Crystals that contain bismuth: density, elastic constant C33, Poisson's ratio and shear modulus

Calculations with PBE+D3 in CP2K 2026.2 supplied the density, elastic constant C33, Poisson's ratio and shear modulus for the 6 crystals that contain bismuth listed here.

```json
[
  {"crystal": "Lu2BiAs", "structure": "R-3m", "density (g/cm³)": 10.128, "C33 (GPa)": 111.18, "Poisson's ratio": 0.24, "shear modulus (GPa)": 43.16},
  {"crystal": "LuBiO3", "structure": "P3m1", "density (g/cm³)": 9.954, "C33 (GPa)": 152.04, "Poisson's ratio": 0.41, "shear modulus (GPa)": 25.69},
  {"crystal": "BiTe", "structure": "P-3m1", "density (g/cm³)": 8.024, "C33 (GPa)": 44.17, "Poisson's ratio": 0.23, "shear modulus (GPa)": 23.73},
  {"crystal": "AlInBi2", "structure": "R3m", "density (g/cm³)": 6.455, "C33 (GPa)": 70.70, "Poisson's ratio": 0.30, "shear modulus (GPa)": 18.13},
  {"crystal": "BiSb3S6", "structure": "R3m", "density (g/cm³)": 5.116, "C33 (GPa)": 31.21, "Poisson's ratio": 0.22, "shear modulus (GPa)": 22.33},
  {"crystal": "Ca4BiAs", "structure": "I4mm", "density (g/cm³)": 4.093, "C33 (GPa)": 95.52, "Poisson's ratio": 0.19, "shear modulus (GPa)": 27.59}
]
```

Broadly speaking, elastic constant C33 and shear modulus increase together in this table. The tendency does not hold everywhere. For LuBiO3, the elastic constant C33 is 152.04 GPa, above the 111.18 GPa of Lu2BiAs, but the shear modulus of LuBiO3, 25.69 GPa, is lower than that of Lu2BiAs, 43.16 GPa. The spread in elastic constant C33 is bounded by BiSb3S6, at 31.21 GPa, and LuBiO3, at 152.04 GPa.